## Crystals of space group R3: formation energy, transverse speed of sound and elastic constant C11

All 15 crystals of space group R3 in the table were run through SevenNet 0.13.0 with SevenNet-0 to obtain their formation energy, transverse speed of sound and elastic constant C11.

| crystal | formation energy (eV/atom) | transverse speed of sound (km/s) | C11 (GPa) |
|---|---|---|---|
| Si3Ge3N8 | -0.54 | 4.96 | 398 |
| Mg2ZrSiO6 | -2.84 | 4.33 | 309 |
| Mg2SiSnO6 | -2.38 | 4.11 | 320 |
| YAl2GaO6 | -2.80 | 3.98 | 320 |
| ScGa3O6 | -2.26 | 3.62 | 319 |
| Lu2ScAlO6 | -3.47 | 3.26 | 306 |
| ScAlSnPbO6 | -2.29 | 2.96 | 247 |
| ZrHf3WMoN6 | -1.06 | 2.88 | 355 |
| Co8Si3Ge5 | -0.37 | 2.73 | 253 |
| LaScAlBiO6 | -2.70 | 2.64 | 237 |
| Sc2GaInS6 | -1.18 | 2.58 | 113 |
| Ba3Mg2CdB3O9F3 | -2.82 | 2.38 | 111 |
| NaNb2AgO6 | -2.13 | 2.38 | 174 |
| La5YO9 | -3.47 | 2.10 | 182 |
| CsKPbH6O6 | -1.20 | 1.33 | 34 |

Sc2GaInS6 and Ba3Mg2CdB3O9F3 have nearly the same elastic constant C11 (113 GPa and 111 GPa), but their formation energy differs clearly: -1.18 eV/atom against -2.82 eV/atom. For this set, formation energy shows no obvious dependence on elastic constant C11. Among the 11 crystals that contain oxygen, the mean formation energy comes to -2.58 eV/atom, while the others have a mean of -0.79 eV/atom.